# Table of density and volume per atom for crystals of four elements

We calculated the density and volume per atom of 10 crystals of four elements with r2SCAN. The calculations were run in VASP. The results are in the table. The mean atomic mass follows from the formula alone. It is not a result of the calculations.

```
crystal       structure  mean atomic mass (u)  density (g/cm³)  volume per atom (Å³)
YScAlN3            Imm2                  33.8            4.830                 11.62
MgAg2SnTe4         Ama2                 108.6            5.368                 33.61
In2CuBiSe2        I-4m2                 110.0            6.330                 28.86
Ga3In2SbAs4         R3m                  86.0            5.429                 26.31
TaCo3Ru3Mo         P4mm                  94.6           12.128                 12.95
ZrHfMo2Si4         Pmm2                  71.7            7.280                 16.36
CuAg2AsS4          Aem2                  60.3            4.758                 21.05
CdSnBiSb     I2_12_12_1                 140.5            6.387                 36.52
NbW2MoSi8          Cmmm                  65.1            7.901                 13.68
Ba2Ag2BiAs        P-6m2                 129.1            6.978                 30.71
```

There is a trend in the table. Crystals with a higher mean atomic mass tend to have a larger volume per atom. An exception is TaCo3Ru3Mo. Its mean atomic mass is higher than that of CuAg2AsS4, at 94.6 u against 60.3 u. Its volume per atom is smaller, though, at 12.95 Å³ against 21.05 Å³. Taking only the 3 crystals that contain bismuth, the mean volume per atom is 32.03 Å³. Taking all the others, it is 19.37 Å³. The largest volume per atom belongs to CdSnBiSb, with 36.52 Å³. The smallest volume per atom belongs to YScAlN3, with 11.62 Å³.